## Crystals of space group P3m1 that contain sulfur and their calculated band gaps

Calculations with PW91 in FLEUR supply the band gaps of the 16 crystals of space group P3m1 that contain sulfur shown below. The crystal structures had previously been relaxed with PBE, and these calculations were made on the relaxed structures. The column of mean atomic mass is derived from the chemical formulae rather than from the calculations.

\begin{tabular}{lrr}
\hline
crystal & mean atomic mass (u) & band gap (eV) \\
\hline
CdHgSeS & 106 & 0.0 \\
ZnHg2SeS2 & 102 & 0.0 \\
ZnPb2S3 & 96 & 1.0 \\
Cd2HgSeS2 & 95 & 0.0 \\
ZnHg2S3 & 94 & 0.0 \\
Cd3HgSeS3 & 89 & 0.3 \\
ZnCdSeS & 72 & 0.6 \\
Zn3HgSeS3 & 71 & 0.7 \\
InAgSO & 68 & 0.0 \\
ZnSn2S3 & 66 & 1.0 \\
Zn3HgS4 & 66 & 0.8 \\
MgCd2SeS2 & 65 & 1.4 \\
ZnCd2S3 & 64 & 1.1 \\
BeCd2SeS2 & 63 & 1.5 \\
Zn3CdS4 & 55 & 1.5 \\
ZnS & 49 & 2.0 \\
\hline
\end{tabular}

A tendency is apparent: the mean atomic mass is mostly lower in those crystals where the band gap is larger. Compare ZnPb2S3 and InAgSO: the band gap is larger for ZnPb2S3 (1.0 eV against 0.0 eV), whereas the mean atomic mass of ZnPb2S3 is higher (96 u against 68 u). This does not follow the tendency. Band gaps calculated with PW91 are usually smaller than the measured values.